# Comparing Drude plasma energy, c-axis product of resistivity and mean free path and mean nearest-neighbour distance among crystals of two elements

For 15 crystals of two elements, we collect here the Drude plasma energy, c-axis product of resistivity and mean free path and mean nearest-neighbour distance as calculated with PBE using VASP.

| crystal | structure | Drude plasma energy (eV) | c-axis product of resistivity and mean free path (×10⁻¹⁶ Ω m²) | mean nearest-neighbour distance (Å) |
|---|---|---|---|---|
| KAg | P4/mmm | 2.36 | 58.5 | 3.576 |
| BaLi2 | P6/mmm | 3.35 | 30.6 | 3.317 |
| Au5Mo | P-3m1 | 3.37 | 7.7 | 2.788 |
| TiAl | I4_1/amd | 2.74 | 18.3 | 2.727 |
| AgW2 | CdI2 type | 5.57 | 8.0 | 2.656 |
| TiCu | P4/nmm | 4.26 | 14.2 | 2.606 |
| MoSi2 | I4/mmm | 2.31 | 45.8 | 2.605 |
| CoTc | P4/mmm | 7.04 | 5.8 | 2.572 |
| MnNi | P4/mmm | 5.45 | 6.7 | 2.529 |
| NiCu | I4_1/amd | 3.71 | 12.8 | 2.518 |
| IrSe2 | rutile | 4.08 | 12.6 | 2.482 |
| AlNi | P3m1 | 4.13 | 15.1 | 2.447 |
| CoAs | NiAs type | 5.55 | 10.1 | 2.408 |
| Ni3S2 | R32 | 3.01 | 18.5 | 2.255 |
| TiH2 | I4/mmm | 3.07 | 13.8 | 1.915 |

There is a general trend for the Drude plasma energy to be lower where the c-axis product of resistivity and mean free path is larger. Not every crystal follows this pattern. Compare TiCu and Au5Mo, whose c-axis product of resistivity and mean free path values are 14.2 ×10⁻¹⁶ Ω m² and 7.7 ×10⁻¹⁶ Ω m², respectively. Although the c-axis product of resistivity and mean free path of TiCu is larger, its Drude plasma energy (4.26 eV) is higher than that of Au5Mo (3.37 eV). The tendency fails for BaLi2 and TiAl too. Here BaLi2 is the one with the larger c-axis product of resistivity and mean free path, 30.6 ×10⁻¹⁶ Ω m² as opposed to 18.3 ×10⁻¹⁶ Ω m², while its Drude plasma energy is higher than that of TiAl (3.35 eV and 2.74 eV). The largest c-axis product of resistivity and mean free path in the table belongs to KAg (58.5 ×10⁻¹⁶ Ω m²), and the smallest to CoTc (5.8 ×10⁻¹⁶ Ω m²).